Crystals of space group P-3m1 that contain fluorine: calculated electronic permittivity and formation energy

For 7 crystals of space group P-3m1 that contain fluorine, the electronic permittivity and formation energy were calculated with VASP 6.6.1 at the PBE level. The results are given in the table.

| crystal | electronic relative permittivity | formation energy (eV/atom) |
|---|---|---|
| Ba2NF | 5.717 | -1.757 |
| Ca2NF | 4.538 | -1.944 |
| Rb2PtF6 | 2.350 | -2.165 |
| Cs2HfF6 | 2.216 | -3.486 |
| YSc2F9 | 2.127 | -4.022 |
| Rb2HfF6 | 2.119 | -3.467 |
| Rb2SnF6 | 2.102 | -2.740 |

The electronic permittivity and the formation energy are found to rise together in most cases. Cs2HfF6 goes against this: its electronic permittivity is higher than that of Rb2SnF6 (2.216 against 2.102), yet its formation energy is lower (-3.486 eV/atom against -2.740 eV/atom). For YSc2F9 and Rb2SnF6, the electronic permittivity is nearly identical (2.127 and 2.102), but the formation energy differs markedly (-4.022 eV/atom and -2.740 eV/atom).